For 16 point defects in crystals that contain germanium, we collect here the change in volume per atom and distance to the site's neighbours as obtained from PBE calculations carried out in GPAW 26.7.0.

```
crystal    crystal structure                                                                 defect  change in volume (%)  mean distance to neighbours (Å)
Co4Si3Ge                  R3                                             Ni-doped, cell of 32 atoms                  0.22                            2.578
SiGe3O8                 P2/m                                                                6.25% F                  3.84                            2.052
Ge                   diamond                                                                1.85% P                  0.32                            2.474
SiGe4C5                   Cm                                             Al-doped, cell of 30 atoms                 -0.08                            2.013
Si5Ge6Sn                P3m1                                                                4.17% C                 -2.85                            2.066
Si5Ge8Sn3               Pmm2                                             Sb-doped, cell of 32 atoms                  2.59                            2.699
BaAlGe                 P-6m2  Zn-doped, +2.25% biaxial strain in the (0001) plane, cell of 24 atoms                 -0.41                            2.564
Si14GePb               P-42m                                             Ga-doped, cell of 32 atoms                  0.63                            2.462
Si2GeC                 P-4m2                                              P-doped, cell of 32 atoms                 -0.81                            2.281
Si3GeSn4                Pmm2                                                               8.33% As                  0.81                            2.660
GeTe                     R3m                                             Sb-doped, cell of 32 atoms                 -1.19                            2.807
Si3Ge11                  R3m                                              P-doped, cell of 42 atoms                  0.79                            2.469
Si2Ge3Sn7               P3m1                                                               4.76% Ga                 -1.40                            2.632
SiGe11                  P3m1                                             Sb-doped, cell of 48 atoms                  1.70                            2.686
Si2GeN4                  R3m                                              S-doped, cell of 28 atoms                  5.22                            2.239
Si6GeSn                P-42m                                              B-doped, cell of 32 atoms                 -3.39                            2.090
```

The distance to the site's neighbours does not follow the change in volume per atom in any recognizable way across these crystals.